**Crystals of space group R3m that contain arsenic: formation energy and elastic constant C13**

This table holds the formation energy and elastic constant C13 of 21 crystals of space group R3m that contain arsenic. The numbers come from PET-OMAD-S calculations run in UPET.

```
crystal	formation energy (eV/atom)	C13 (GPa)
MgReAs2	0.37	43.3
B5Sb4As	0.32	47.0
In5As3N2	0.09	46.4
HgBiAs	0.07	16.5
In5As2PN2	0.07	47.9
ZnSiBiAs	0.06	21.8
Bi4Sb3As	0.00	27.5
Bi4SbAs3	0.00	28.9
Ga2In2Bi2SbAs	-0.01	26.6
In4Sb2AsP	-0.10	29.5
GaIn4Sb3As2	-0.11	26.7
Al2In3Sb3As2	-0.12	31.3
GaIn3As2P2	-0.21	35.4
Ga3In4As2P5	-0.25	35.9
Ga7SbAs6	-0.27	29.4
Al3In2As3P2	-0.34	37.0
Al3Ga2As5	-0.38	33.3
Al7As5P2	-0.46	38.2
Al8SbAsP6	-0.47	42.4
Al2Ga3AsN4	-0.67	38.5
CsLaAsCl	-1.47	17.4
```

The formation energy is highest for MgReAs2 (0.37 eV/atom) and lowest for CsLaAsCl (-1.47 eV/atom). The elastic constant C13 does not tell you much about the formation energy here. We see no clear trend.